### Table of density of states near the Fermi level, density, mean nearest-neighbour distance and formation energy for crystals of space group P2_1/m

The table below lists the density of states near the Fermi level, density, mean nearest-neighbour distance and formation energy of 14 crystals of space group P2_1/m, all calculated with PBE in VASP.

```
crystal   DOS within 0.2 eV of the Fermi level (states/eV per atom)  density (g/cm³)  mean nearest-neighbour distance (Å)  formation energy (eV/atom)
ZrTiSi2                                                        0.31             4.93                                 2.55                     −0.8256
Fe2TeO                                                         0.70             6.06                                 2.10                     −0.4134
Sn3Te2                                                         0.35             6.09                                 3.09                     −0.0814
Al2NiPd                                                        0.33             6.67                                 2.47                     −0.7026
HfTiSi2                                                        0.28             7.28                                 2.54                     −0.7746
ZrNb                                                           1.50             7.48                                 2.86                      0.0727
NbMoTe3                                                        0.55             7.87                                 2.73                     −0.2524
FeCo                                                           0.88             8.37                                 2.43                     −0.0112
CoPdB2                                                         0.49             8.38                                 1.98                     −0.1296
CoPtSiGe                                                       0.23            10.34                                 2.37                     −0.5099
HfNb                                                           1.38            11.20                                 2.86                      0.0623
ZrHfPtP                                                        0.48            11.33                                 2.61                     −1.1413
CoPtB2                                                         0.51            12.09                                 2.03                     −0.0966
NbW                                                            0.67            13.56                                 2.78                     −0.0538
```

The highest formation energy belongs to ZrNb (0.0727 eV/atom), the lowest to ZrHfPtP (−1.1413 eV/atom). On the whole, density of states near the Fermi level goes up with formation energy: where the formation energy is higher, the density of states near the Fermi level tends to be higher too. This does not hold for Sn3Te2 and Fe2TeO, though: the formation energy of Sn3Te2 is higher (−0.0814 eV/atom compared with −0.4134 eV/atom), yet its density of states near the Fermi level is lower than that of Fe2TeO (0.35 states/eV per atom compared with 0.70 states/eV per atom). Splitting the table: 3 crystals contain silicon, and their mean formation energy is −0.7034 eV/atom, against −0.2498 eV/atom for the remaining ones. A small systematic effect: PBE tends to overestimate volumes slightly, and so underestimates densities slightly.